### Computed density, minimum direct gap and volume per atom for crystals that contain hafnium

Each row of the table belongs to one of 15 crystals that contain hafnium and gives density, minimum direct gap and volume per atom, calculated with PW91 in SIESTA 5.4.2.

| crystal | density (g/cm³) | minimum direct gap (eV) | volume per atom (Å³) |
|---|---|---|---|
| HfO2 (P2_1/c) | 9.9 | 4.012 | 11.757 |
| HfTiPb2O6 (P4mm) | 8.9 | 2.053 | 13.720 |
| ZrHfO4 (Pmmn) | 8.1 | 4.119 | 11.405 |
| HfSnO4 (Pnc2) | 8.0 | 2.453 | 12.543 |
| ZrHf2TiO8 (P-42m) | 7.8 | 3.332 | 11.017 |
| HfSnO4 (Cmmm) | 7.8 | 1.768 | 12.889 |
| Ba3Hf2TiO9 (P-3m1) | 7.5 | 2.763 | 14.179 |
| Ba3ZrHf2O9 (P-3m1) | 7.4 | 3.573 | 14.924 |
| Li2HfN2 (P-3m1) | 7.2 | 2.688 | 10.208 |
| ZrHfO4 (Cmmm) | 7.2 | 3.481 | 12.906 |
| Ba2HfTiO6 (P4/mmm) | 7.1 | 1.974 | 13.948 |
| Sr2HfSnO6 (P4/mmm) | 6.7 | 2.409 | 14.157 |
| Sr2HfTiO6 (I4/m) | 6.3 | 2.663 | 13.097 |
| Sr2ZrHfO6 (P4/mmm) | 6.2 | 3.691 | 14.415 |
| HfGeO4 (P-6m2) | 3.3 | 4.237 | 26.036 |

At the top of the range, HfGeO4 reaches a minimum direct gap of 4.237 eV. At the bottom stands HfSnO4 (Cmmm) with 1.768 eV. The volume per atom does not follow the minimum direct gap in any clear way across these crystals. On average, the minimum direct gap is 2.210 eV for the 3 crystals that contain tin and 3.216 eV for the others.